Computed change in volume per atom and substitution energy of niobium-doped crystals that contain tin

The following table collects the calculated change in volume per atom and substitution energy of 7 niobium-doped crystals that contain tin. The calculations were carried out in VASP at the PBE level.

```
crystal     crystal structure                      defect  change in volume (%)  substitution energy (eV)
TiGe2SnO6                 R3m  Nb-doped, cell of 40 atoms                  1.85                     1.240
Zn2HgSn3P6              P-4m2  Nb-doped, cell of 24 atoms                 -0.99                     0.381
Ta3Sn                   Pm-3n  Nb-doped, cell of 32 atoms                 -0.03                    -0.204
Cu2ZnSnS4                 I-4  Nb-doped, cell of 32 atoms                 -0.78                    -0.641
Si4SnC5                  P3m1  Nb-doped, cell of 40 atoms                 -0.99                    -1.208
LiSn2SbO6                  R3  Nb-doped, cell of 30 atoms                  1.85                    -2.745
SrSnN2                 P4/nmm  Nb-doped, cell of 32 atoms                 -0.15                    -2.990
```

No systematic dependence of the change in volume per atom on the substitution energy can be discerned among the crystals listed.

The defect energies are for neutral defects, with atoms exchanged with the pure elements.